### Data on longitudinal speed of sound and formation energy for crystals of the NiAs type

Calculations with PET-MAD-S 1.6 in UPET 0.3.1 give the longitudinal speed of sound and formation energy of 6 crystals of the NiAs type, collected in the table.

```
crystal  longitudinal speed of sound (km/s)  formation energy (eV/atom)
SiGe                                    5.2                        0.49
CuSn                                    3.2                        0.02
GaAs                                    4.1                        0.01
InAs                                    3.6                       -0.08
CdTe                                    2.8                       -0.39
HfC                                     5.4                       -0.57
```

The longitudinal speed of sound varies without a discernible dependence on the formation energy. The longitudinal speed of sound spans from 2.8 km/s for CdTe to 5.4 km/s for HfC.